Here we have calculated the band gaps for 9 crystals that contain lead, using LDA as the method and VASP as the program, and collected the results in a table. We should keep in mind that the mean atomic mass is fixed by the formula and is therefore not a calculated result.

| crystal | structure | mean atomic mass (u) | band gap (eV) |
|---|---|---|---|
| Pt3Pb | Cu3Au type | 198 | 0.00 |
| PbTe | NiAs type | 167 | 0.00 |
| PbSe2 | fluorite | 122 | 0.00 |
| Nb3Pb | Pm-3n | 121 | 0.00 |
| PbS | rock salt | 120 | 0.04 |
| PbS | Cmcm | 120 | 0.96 |
| PbBiIO2 | I4mm | 115 | 1.64 |
| CsPbCl3 | R-3m | 89 | 0.35 |
| PbC2 | I4/mmm | 77 | 1.58 |

The mean atomic mass of PbSe2 (122 u) is almost equal to that of PbS (Cmcm) (120 u), and yet their values of band gap are clearly apart: 0.00 eV for PbSe2 and 0.96 eV for PbS (Cmcm). As a rule of thumb for this table, a higher mean atomic mass mostly comes with a smaller band gap, even if not every pair of crystals follows it. Not every pair follows the trend, however. PbS (Cmcm) has a higher mean atomic mass than CsPbCl3, with 120 u compared with 89 u, but its band gap of 0.96 eV is larger than the 0.35 eV of CsPbCl3.

It is common for LDA to underestimate band gaps, so the values here are usually smaller than measured ones.